**Crystals that contain silicon: volume per atom and density**

The table below gives the volume per atom and density of 15 crystals that contain silicon, which I calculated with LDA in VASP 6.6.1. I did not calculate the mean atomic mass. It follows from the chemical formula. I expect the volumes from LDA to be slightly too small and the densities therefore slightly too high.

| crystal | volume per atom (Å³) | mean atomic mass (u) | density (g/cm³) |
|---|---|---|---|
| MgSiO3 (Pnma) | 8.0 | 20.1 | 4.169 |
| Ge2SiN4 (Pm) | 11.5 | 32.8 | 4.727 |
| YScSi2O7 (C2) | 11.8 | 27.5 | 3.853 |
| CoNi4Si10 (I4/m) | 12.6 | 38.3 | 5.037 |
| HfTi3Si8 (C222) | 14.1 | 45.6 | 5.372 |
| Ti2NiRuSi2 (R-3m) | 14.8 | 51.9 | 5.834 |
| HfTiSi2 (Pmc2_1) | 15.3 | 70.6 | 7.644 |
| Ta3NbSi4 (Pmm2) | 15.4 | 93.5 | 10.074 |
| ZrVSi (P4/nmm) | 15.6 | 56.8 | 6.029 |
| HfSi2 (Cmcm) | 15.6 | 78.2 | 8.305 |
| TiTaSi2 (R-3m) | 15.9 | 71.2 | 7.423 |
| Si5Ge (C2/m) | 20.1 | 35.5 | 2.927 |
| Si2GeSn (Pmma) | 23.4 | 61.9 | 4.399 |
| SiPbP2 (R3m) | 25.3 | 74.3 | 4.881 |
| Si5Ge2Pb5 (P3m1) | 26.1 | 110.1 | 7.017 |

The volume per atom ranges from 8.0 Å³ for MgSiO3 to 26.1 Å³ for Si5Ge2Pb5. On the whole, the volume per atom rises with the mean atomic mass, though not for every pair. HfTiSi2 and Si5Ge go against this: HfTiSi2 has the higher mean atomic mass of the two (70.6 u against 35.5 u), yet its volume per atom is smaller (15.3 Å³ against 20.1 Å³).